Listed below are 7 crystals that contain tantalum together with their bulk modulus and Debye temperature. Each value is the result of a MACE-MPA-0+D3(BJ) calculation performed in MACE 0.3.16.

```
crystal	structure	bulk modulus (GPa)	elastic Debye temperature (K)
ScTaO4	I-4m2	171.6	429.38
Sc2TaNbO8	P2	166.3	498.48
Li3TaNb2O9	Cm	140.7	347.36
TaPO4	Cmmm	167.6	513.85
YScTa2O8	P2	133.2	325.73
NaTaO3	R-3	84.2	371.38
LiTaO3	R3c	128.1	521.84
```

Of the crystals in the table, LiTaO3 has the highest Debye temperature at 521.84 K, and YScTa2O8 the lowest at 325.73 K. No clear relation between the bulk modulus and the Debye temperature can be seen in this table.